## Crystals that contain chromium compared by Poisson's ratio, formation energy and volume per atom

The table below gives the Poisson's ratio, formation energy and volume per atom of 6 crystals that contain chromium, calculated with MACE-MPA-0 in MACE 0.3.16. Unlike the other columns, the mean atomic mass needs no calculation, since the formula alone fixes it.

| crystal | structure | Poisson's ratio | mean atomic mass (u) | formation energy (eV/atom) | volume per atom (Å³) |
|---|---|---|---|---|---|
| Hf3CrN4 | C2/m | 0.303 | 80.44 | -1.4356 | 11.02 |
| LiCrAsBr | P3m1 | 0.299 | 53.44 | -0.5648 | 19.74 |
| CrMoN2 | P-3m1 | 0.298 | 43.99 | -0.4258 | 9.21 |
| CrMo2N3 | R-3c | 0.297 | 47.65 | -0.3873 | 9.44 |
| Cr4Fe3RuN2 | I4/mmm | 0.256 | 50.46 | -0.1350 | 10.54 |
| Cr6AlGa | Pm-3 | 0.242 | 51.09 | -0.0386 | 12.27 |

Of all the crystals listed, Cr6AlGa has the highest formation energy (-0.0386 eV/atom) and Hf3CrN4 the lowest (-1.4356 eV/atom). If you sort the crystals by Poisson's ratio, the order by formation energy is exactly the reverse, without exception.